For 13 crystals that contain selenium, the minimum direct gaps were computed at the LDA level with Quantum ESPRESSO 7.5. The results are collected in the table. Structural relaxation was carried out in advance with PBE. Mean atomic masses are obtained from the formulas alone and were not calculated.

| crystal | mean atomic mass (u) | minimum direct gap (eV) |
|---|---|---|
| Li8SeS3 (Pm-3m) | 19 | 2.882 |
| K2CdSe2O6 (R-3m) | 40 | 3.531 |
| PbSeO3 (P2_1/m) | 67 | 2.694 |
| Zn4TeSe3 (P-43m) | 78 | 0.705 |
| Ag4SeS (Amm2) | 90 | 0.579 |
| ZrHf2SiSe8 (Cm) | 92 | 0.621 |
| ZnCdTeSe (R3m) | 96 | 0.370 |
| Cd5PbSe6 (P3m1) | 104 | 0.574 |
| GeSn4Te4Se (R3m) | 114 | 0.335 |
| CdPbSe2 (P3m1) | 119 | 1.278 |
| ZnPbTeSe (R3m) | 120 | 1.321 |
| Pb2SeS (Pmm2) | 131 | 0.352 |
| PbSe (rock salt) | 143 | 0.312 |

The minimum direct gap ranges from 0.312 eV for PbSe to 3.531 eV for K2CdSe2O6. The minimum direct gap is mostly smaller where the mean atomic mass is higher. An exception is formed by ZnPbTeSe and Ag4SeS: the mean atomic mass of ZnPbTeSe (120 u) is higher than that of Ag4SeS (90 u), yet its minimum direct gap (1.321 eV) is larger than that of Ag4SeS (0.579 eV).